**Computed longitudinal speed of sound and lattice parameter a of selected crystals of the NiAs type**

This table collects calculated longitudinal speed of sound and lattice parameter a for 7 crystals of the NiAs type. The calculations were carried out in GPAW 26.7.0 with PBE.

| crystal | longitudinal speed of sound (km/s) | a (Å) |
|---|---|---|
| AlN | 11.01 | 2.8605 |
| NbP | 7.16 | 3.3106 |
| TiAs | 5.94 | 3.6700 |
| SiGe | 4.88 | 3.8326 |
| FeSe | 4.26 | 3.8381 |
| GeTe | 3.78 | 4.1749 |
| InTe | 3.25 | 4.3282 |

InTe comes out with the largest lattice parameter a in the table, 4.3282 Å, whilst AlN has the smallest lattice parameter a, 2.8605 Å. The order of the crystals by longitudinal speed of sound is the exact reverse of their order by lattice parameter a.